Point defects in crystals that contain oxygen and their change in volume per atom and distance to the site's neighbours

For 8 point defects in crystals that contain oxygen, this entry gives change in volume per atom and distance to the site's neighbours as obtained from r2SCAN calculations in the unnamed plane-wave code.

```
crystal   crystal structure                      defect  change in volume (%)  mean distance to neighbours (Å)
CaV2O5                 Pmmn                      25% Nb                  2.54                            1.785
WO3                  P6/mmm                    16.7% Ti                  0.76                            1.937
NbAlO4                 C2/m                    16.7% Ga                  0.98                            1.971
InAgO2                 R-3m  Ga-doped, cell of 28 atoms                 -2.92                            2.020
Ca2Ga2O5               Ima2                      25% Cd                  3.76                            2.151
BaRu2O6               P-31m                    16.7% Cl                  7.90                            2.529
LiNbO3                  R-3  Se-doped, cell of 40 atoms                  6.54                            2.546
ZnCdO2                 R-3m                    7.14% Cl                  6.06                            2.572
```

In this set the distance to the site's neighbours is largest for ZnCdO2 with 7.14% Cl (2.572 Å) and smallest for CaV2O5 with 25% Nb (1.785 Å). In most cases, a crystal whose change in volume per atom is larger also has a larger distance to the site's neighbours. CaV2O5 with 25% Nb runs against this tendency: its change in volume per atom of 2.54 % is larger than that of Ga-doped InAgO2 (-2.92 %), yet its distance to the site's neighbours, 1.785 Å, is smaller than the 2.020 Å of Ga-doped InAgO2. Also at odds with the tendency is BaRu2O6 with 16.7% Cl relative to ZnCdO2 with 7.14% Cl. Its change in volume per atom (7.90 %) is larger than that of ZnCdO2 with 7.14% Cl (6.06 %), and still its distance to the site's neighbours (2.529 Å) is smaller than the value for ZnCdO2 with 7.14% Cl (2.572 Å).